Calculated distance to the site's neighbours, substitution energy and change in volume per atom of point defects in crystals that contain silicon

This table covers 10 point defects in crystals that contain silicon. For each, it gives the distance to the site's neighbours, substitution energy and change in volume per atom. We calculated them with PBEsol in VASP.

| crystal | crystal structure | defect | mean distance to neighbours (Å) | substitution energy (eV) | change in volume (%) |
|---|---|---|---|---|---|
| TiSi | Cmmm | Sb-doped, cell of 32 atoms | 2.845 | 1.137 | 2.8 |
| TaSi2 | P6_422 | Hf-doped, cell of 27 atoms | 2.720 | -0.161 | 1.0 |
| ZrTi3Si8 | Cm | Nb-doped, cell of 24 atoms | 2.683 | 0.477 | 0.5 |
| SrSi2 | P4_332 | Sb-doped, cell of 24 atoms | 2.667 | 0.416 | 3.2 |
| SiSn | P3m1 | As-doped, cell of 36 atoms | 2.540 | 0.394 | -1.0 |
| Si2Ge | P3m1 | P-doped, cell of 48 atoms | 2.390 | 0.285 | -0.3 |
| Si3Sn | P3m1 | Ga-doped, cell of 36 atoms | 2.386 | -0.357 | -1.2 |
| NiSi2 | I4/mmm | Mn-doped, −0.75% biaxial strain in the (001) plane, cell of 24 atoms | 2.284 | -0.242 | -0.9 |
| Y2Si2O7 | C2/m | Sc-doped, cell of 33 atoms | 2.121 | 0.409 | -2.2 |
| SiC | I-4m2 | B-doped, +1% biaxial strain in the (001) plane, cell of 54 atoms | 1.943 | 2.222 | 0.4 |

There is a trend between the change in volume per atom and the distance to the site's neighbours. Crystals with a larger change in volume per atom mostly show a larger distance to the site's neighbours. B-doped SiC and As-doped SiSn break the pattern. The change in volume per atom is 0.4 % for B-doped SiC and -1.0 % for As-doped SiSn. The distance to the site's neighbours is 1.943 Å for B-doped SiC and 2.540 Å for As-doped SiSn, so that of B-doped SiC is smaller. This is not the only exception. For Sb-doped SrSi2 and Hf-doped TaSi2, the change in volume per atom is 3.2 % and 1.0 %, so Sb-doped SrSi2 has the larger change in volume per atom. The distance to the site's neighbours is 2.667 Å for Sb-doped SrSi2 and 2.720 Å for Hf-doped TaSi2, so the distance to the site's neighbours of Sb-doped SrSi2 is smaller. The distance to the site's neighbours is largest for Sb-doped TiSi, at 2.845 Å. It is smallest for B-doped SiC, at 1.943 Å.

The defects are neutral. Their energies are for atoms exchanged with the pure elements.